**Ionisation energy and band gap of sheets that contain bismuth**

For 7 sheets that contain bismuth, PBEsol+D3 calculations in GPAW 26.7.0 yield the ionisation energy and band gap shown in the table. The crystal structures come from an earlier relaxation with r2SCAN.

| crystal | ionisation energy (eV) | band gap (eV) |
|---|---|---|
| BiSbTe3 | 5.034 | 0.723 |
| Bi2Sb2Te3Se3 | 5.175 | 0.440 |
| BiSbTe2Se | 5.207 | 0.639 |
| Bi2Te3 | 5.305 | 0.983 |
| Bi5SbTe9 | 5.319 | 0.757 |
| Bi2Sb2TeSe5 | 5.481 | 0.615 |
| BiSbSe3 | 5.514 | 0.606 |

The ionisation energy gives no useful indication of the band gap here. With an ionisation energy of 5.305 eV for Bi2Te3 and 5.319 eV for Bi5SbTe9, the two match closely, yet their band gaps differ clearly: 0.983 eV against 0.757 eV. Bi2Te3 has the largest band gap in the table, at 0.983 eV, and Bi2Sb2Te3Se3 the smallest, at 0.440 eV. The mean band gap is 0.575 eV over the 4 crystals that contain selenium and 0.821 eV over the others.